# Point defects in crystals that contain germanium: maximum shift of a host atom and outward shift of the neighbours

The table below lists the maximum shift of a host atom and outward shift of the neighbours of 12 point defects in crystals that contain germanium, calculated with GFN1-xTB in tblite.

```
crystal    crystal structure                                                                              defect  max. shift of a host atom (Å)  mean outward shift of neighbours (Å)
Si3Ge13                   Cm                                        Ge vacancy (site 12 of 13), cell of 31 atoms                            2.4                                −0.638
Ge7Sn                   P3m1                Sn vacancy, +3% biaxial strain in the (0001) plane, cell of 31 atoms                            0.3                                −0.194
SiGe11                    Cm                                         Ge vacancy (site 7 of 11), cell of 23 atoms                            0.1                                −0.075
Si4Ge3Sn                P3m1                                         Si vacancy (next to 4 Si), cell of 31 atoms                            2.3                                −0.602
SiGe2Sn                  R3m                                   Ge-on-Si antisite (site 1 of 2), cell of 32 atoms                            0.1                                 0.033
SiGe                    Imm2                 Ge vacancy, −1% biaxial strain in the (001) plane, cell of 31 atoms                            0.6                                −0.368
Ge3Sn                   P3m1                                   Sn-on-Ge antisite (site 2 of 6), cell of 32 atoms                            0.1                                 0.133
SiGe5                   Imm2  Ge vacancy (next to 4 Ge), +1% biaxial strain in the (001) plane, cell of 29 atoms                            0.2                                −0.151
Si3Ge4Sn                Amm2          Si-on-Sn antisite, −2% biaxial strain in the (001) plane, cell of 32 atoms                            0.2                                −0.175
Si3Ge4Sn3                R3m                                Si vacancy (next to 1 Ge and 3 Si), cell of 29 atoms                            2.1                                −0.561
GeSiC2                 P-4m2                                                 Ge-on-Si antisite, cell of 32 atoms                            0.1                                 0.073
Si14GeSn               P-4m2                                          Si vacancy (site 1 of 4), cell of 63 atoms                            1.2                                −0.430
```

On the whole, the maximum shift of a host atom runs against the outward shift of the neighbours. Where the outward shift of the neighbours is larger, the maximum shift of a host atom is usually smaller.